The following band gaps of 8 crystals of space group I-42d come from calculations I ran in FLEUR with LDA. The crystal structures were relaxed beforehand with PBE. The mean atomic mass needs no calculation. I derived it from the formula of each crystal.

| crystal | band gap (eV) | mean atomic mass (u) |
|---|---|---|
| AlAgTe2 | 0.832 | 98 |
| InCuSe2 | 0.000 | 84 |
| MgSiN2 | 3.345 | 20 |
| AlCuS2 | 1.533 | 39 |
| SiO2 | 5.508 | 20 |
| AlAgS2 | 1.651 | 50 |
| AlAgSe2 | 0.869 | 73 |
| GaAgTe2 | 0.000 | 108 |

Crystals with a higher mean atomic mass mostly have a smaller band gap. AlAgTe2 and InCuSe2 go against this: AlAgTe2 has the higher mean atomic mass of the two (98 u against 84 u), yet its band gap is larger (0.832 eV against 0.000 eV). Mean band gap: 0.838 eV for the 4 crystals that contain silver, 2.596 eV for the rest.